## Crystals of space group R-3m that contain aluminium: formation energy and volume per atom

The formation energy and volume per atom shown below were computed for 12 crystals of space group R-3m that contain aluminium using PET-MAD-S 1.6 in UPET. The mean atomic mass listed in the table follows from the formula alone and was not computed.

| crystal | mean atomic mass (u) | formation energy (eV/atom) | volume per atom (Å³) |
|---|---|---|---|
| AlInBi2 | 139.9 | 0.115 | 28.42 |
| Mg4Al3In | 36.6 | 0.017 | 19.85 |
| AlPd3Pb2 | 126.8 | -0.348 | 18.92 |
| Zn6AlBi | 78.5 | 0.119 | 17.83 |
| MgAl4 | 26.4 | 0.029 | 17.03 |
| TiAl | 37.4 | -0.230 | 16.43 |
| ZnAl | 46.2 | 0.023 | 15.18 |
| TiNbAl2Ru4 | 74.9 | -0.845 | 14.22 |
| AlCu2Ag | 65.5 | -0.065 | 13.55 |
| Sc4AlN5 | 27.7 | -2.043 | 10.65 |
| ScAlN2 | 25.0 | -1.798 | 9.75 |
| AlWN2 | 59.7 | -0.771 | 9.09 |

Of all entries, AlInBi2 shows the largest volume per atom and AlWN2 the smallest. Crystals with a larger volume per atom tend to have a higher formation energy as well. An example of an exception is provided by AlPd3Pb2 and ZnAl. The volume per atom is larger for AlPd3Pb2 (18.92 Å³) than for ZnAl (15.18 Å³), but the formation energy is lower for AlPd3Pb2, at -0.348 eV/atom against 0.023 eV/atom.